Tabulated effective hole mass and mean nearest-neighbour distance of crystals that contain copper

Calculations with r2SCAN+D3(BJ), carried out in the unnamed code, provide the effective hole mass and mean nearest-neighbour distance of the 8 crystals that contain copper listed below. The mean atomic mass is not a calculated result. It follows directly from the chemical formula.

```
crystal       structure  mean atomic mass (u)  hole mass (mₑ)  mean nearest-neighbour distance (Å)
CuAu2PS4            I-4                 77.09            0.70                                2.207
BeCu2GeTeSe3         P1                 71.66            0.23                                2.318
Cu6Hg3As4S12         R3                 66.70            0.31                                2.304
GaCdCuS3             Cm                 56.98            0.42                                2.303
CuAg2PS4            I-4                 54.81            0.87                                2.210
ZnGa2CdCu2S6         P1                 53.06            0.49                                2.290
LiCuCl2            R-3m                 35.35            1.91                                2.527
CuH12C4I2N20       P4nc                 16.86            1.02                                1.246
```

- Of the crystals in the table, LiCuCl2 has the largest effective hole mass, at 1.91 mₑ, and BeCu2GeTeSe3 has the smallest, at 0.23 mₑ.
- A tendency is apparent: where the mean atomic mass is higher, the effective hole mass is usually smaller.
- The tendency is not followed by CuAu2PS4 and Cu6Hg3As4S12. Here CuAu2PS4 has the higher mean atomic mass, 77.09 u compared with 66.70 u, while its effective hole mass of 0.70 mₑ is larger than the value of 0.31 mₑ for Cu6Hg3As4S12.
- For the 5 crystals in the table that contain sulfur, the mean effective hole mass amounts to 0.56 mₑ. The remaining crystals average 1.05 mₑ.